Here 8 crystals of space group Pmm2 are compared by their mean nearest-neighbour distance and longitudinal speed of sound, each value calculated with MACE-MPA-0 as implemented in MACE.

```
crystal      mean nearest-neighbour distance (Å)  longitudinal speed of sound (km/s)
BaSrZrTiO6                                  2.12                               6.399
TaBe2SbAs4                                  2.36                               4.272
TiVSi2                                      2.55                               6.971
Mg6Te2SeS3                                  2.57                               4.900
Fe3CoNi4Pd4                                 2.60                               5.540
MgPbSeS                                     2.67                               3.339
CuPd2Sn                                     2.75                               4.020
AlAg6Sb                                     2.90                               3.332
```

At the top of the range stands TiVSi2, with a longitudinal speed of sound of 6.971 km/s. At the bottom stands AlAg6Sb, with 3.332 km/s. Mean nearest-neighbour distance and longitudinal speed of sound tend to move in opposite directions here, a larger mean nearest-neighbour distance mostly coming with a lower longitudinal speed of sound. Fe3CoNi4Pd4 runs against this trend. Its mean nearest-neighbour distance is larger than that of TaBe2SbAs4 (2.60 Å against 2.36 Å), yet its longitudinal speed of sound is higher (5.540 km/s against 4.272 km/s). For TiVSi2 the mean nearest-neighbour distance is 2.55 Å, for Mg6Te2SeS3 it is 2.57 Å, nearly equal. Their longitudinal speed of sound, however, is 6.971 km/s and 4.900 km/s respectively.